The values below are calculated, not measured. They give the volume per atom and density of 17 crystals of three elements, from PET-OMAD-S runs in UPET. Note one point about the mean atomic mass. It is taken from the formula, not calculated.

| crystal | structure | mean atomic mass (u) | volume per atom (Å³) | density (g/cm³) |
|---|---|---|---|---|
| ZrTi2O | Cmmm | 51 | 14.6 | 5.77 |
| Cu2AuSn | Ama2 | 111 | 15.7 | 11.74 |
| ZrMoSi2 | Pmmm | 61 | 15.7 | 6.45 |
| Zr2SeN2 | P6_3/mmc | 58 | 14.9 | 6.43 |
| Li3PO4 | Pnma | 14 | 9.8 | 2.44 |
| Cd3HgSe4 | R3m | 107 | 28.3 | 6.26 |
| Ge2Sn5C3 | P3m1 | 77 | 20.2 | 6.36 |
| ZrGeO4 | Cmmm | 38 | 11.1 | 5.68 |
| Ni3PdSn4 | Pm | 95 | 16.9 | 9.33 |
| YGa2N3 | Cm | 45 | 13.4 | 5.58 |
| Al4GaAs5 | Cm | 55 | 22.9 | 4.01 |
| GeSiC2 | P-4m2 | 31 | 11.1 | 4.67 |
| Si3Ge4C | P3m1 | 48 | 18.8 | 4.26 |
| CsGeI3 | R3m | 117 | 40.6 | 4.79 |
| SnSiO4 | Pmmm | 35 | 10.1 | 5.76 |
| W2MoSi6 | Immm | 70 | 13.3 | 8.74 |
| Ta5NbN6 | Cm | 90 | 11.3 | 13.29 |

The volume per atom is largest for CsGeI3 (40.6 Å³) and smallest for Li3PO4 (9.8 Å³). In most cases, a crystal with a larger volume per atom also has a higher mean atomic mass. This is a tendency, not a law.

Among the departures from this tendency is Si3Ge4C. Its volume per atom of 18.8 Å³ exceeds the 11.3 Å³ of Ta5NbN6, whereas its mean atomic mass (48 u) is lower than the 90 u found for Ta5NbN6. Al4GaAs5 and Cu2AuSn also break the trend. The volume per atom of Al4GaAs5 is larger, at 22.9 Å³ against 15.7 Å³. But the mean atomic mass of Al4GaAs5 is lower, at 55 u against 111 u. GeSiC2 and Ta5NbN6 have nearly the same volume per atom: 11.1 Å³ and 11.3 Å³. Their mean atomic mass differs clearly, 31 u against 90 u.